**Data on crystals of four elements: effective hole mass, formation energy and band gap**

This table collects the calculated effective hole mass, formation energy and band gap of 10 crystals of four elements. All values come from r2SCAN calculations carried out in VASP 6.6.1.

```
crystal,structure,hole mass (mₑ),formation energy (eV/atom),band gap (eV)
RbCa2AsSe,I-4m2,1.362,-1.24,0.7
Zn2Cd3Se2S3,R3m,0.414,-0.80,1.2
Ag6AsPS8,Pm,0.932,-0.22,1.1
RhIr3Sb4Se4,R3,0.388,-0.58,1.2
MgZnPbSe3,P3m1,0.677,-0.87,1.4
Al4In2WO12,P1,1.565,-2.62,3.2
Na2SrSiS4,I-42m,1.254,-1.50,3.6
LuScTa2O8,Cm,7.183,-3.47,4.2
ScCuSeS,Pmm2,1.165,-1.25,1.4
ZnCd3Te3Se,Amm2,0.223,-0.60,1.1
```

Where the formation energy is higher, the band gap is generally smaller. One departure from the tendency involves RhIr3Sb4Se4 and RbCa2AsSe. Although RhIr3Sb4Se4 has the higher formation energy of the two, at -0.58 eV/atom against -1.24 eV/atom, its band gap of 1.2 eV is larger than the 0.7 eV of RbCa2AsSe. For the 6 crystals that contain selenium, the band gap averages 1.2 eV. The remaining entries average 3.0 eV.